Mean nearest-neighbour distance, formation energy and density of crystals that contain zinc

For 9 crystals that contain zinc, the mean nearest-neighbour distance, formation energy and density given here were computed with SevenNet-0, using SevenNet.

| crystal | mean nearest-neighbour distance (Å) | formation energy (eV/atom) | density (g/cm³) |
|---|---|---|---|
| ZnHg2Se3 (P3m1) | 2.60 | −0.36 | 6.9 |
| ZnCdTe2 (P3m1) | 2.73 | −0.47 | 5.5 |
| ZnPt3O6 (Cmmm) | 2.04 | −0.71 | 10.6 |
| Zr2ZnCu3 (P-3m1) | 2.66 | −0.14 | 7.6 |
| ZnCoTe2 (R3m) | 2.53 | −0.18 | 6.0 |
| Zn5PbS6 (P3m1) | 2.39 | −0.72 | 4.6 |
| MgZn2O3 (Cm) | 2.00 | −1.87 | 4.6 |
| Zn3CdS4 (P3m1) | 2.38 | −0.75 | 4.2 |
| Zn3P2 (Pn-3m) | 2.47 | −0.05 | 4.6 |

As a rule, though with exceptions, a crystal whose formation energy is higher also has a larger mean nearest-neighbour distance. Compare Zn3P2 with ZnCdTe2. The former has the higher formation energy, −0.05 eV/atom against −0.47 eV/atom, but its mean nearest-neighbour distance is smaller, 2.47 Å against 2.73 Å. The formation energy ranges from −1.87 eV/atom for MgZn2O3 to −0.05 eV/atom for Zn3P2.